Maximum zone-centre phonon frequency without LO shift and longitudinal speed of sound of crystals that contain indium

We ran PET-OMAD-S+D3(BJ) calculations in UPET for 14 crystals that contain indium. The table shows the resulting maximum zone-centre phonon frequency without LO shift and longitudinal speed of sound.

```
crystal      structure  max. phonon at Γ, no LO shift (cm⁻¹)  longitudinal speed of sound (km/s)
Al2In5SbAs6       Imm2                                   350                                 4.2
AlGaInP3            Cm                                   434                                 5.7
In4GeBi2Te       I-42m                                   224                                 3.0
Al3InAs2N2          C2                                   656                                 6.2
Al5In2As6P          Cm                                   418                                 5.1
YSc2InN4         I-4m2                                   532                                 7.7
Ga2InSb3          P3m1                                   217                                 3.7
AlGaInAs3           Cm                                   355                                 4.6
GaIn2AsN2         Imm2                                   573                                 5.1
Sc2AlInN4         C2/m                                   666                                 8.2
AlGaIn4P6         P3m1                                   439                                 5.1
AlGaInN3            Cm                                   703                                 7.0
Al4GaInN6           Cm                                   772                                 8.2
ScAlIn2N4           Cm                                   656                                 6.4
```

The longitudinal speed of sound and the maximum zone-centre phonon frequency without LO shift mostly go together: a higher longitudinal speed of sound usually means a higher maximum zone-centre phonon frequency without LO shift. Not all crystals follow this. YSc2InN4 has a higher longitudinal speed of sound than Al3InAs2N2, 7.7 km/s against 6.2 km/s. Its maximum zone-centre phonon frequency without LO shift, 532 cm⁻¹, is still lower than the 656 cm⁻¹ of Al3InAs2N2. For the 7 crystals that contain nitrogen, the longitudinal speed of sound averages 7.0 km/s. The remaining crystals average 4.5 km/s.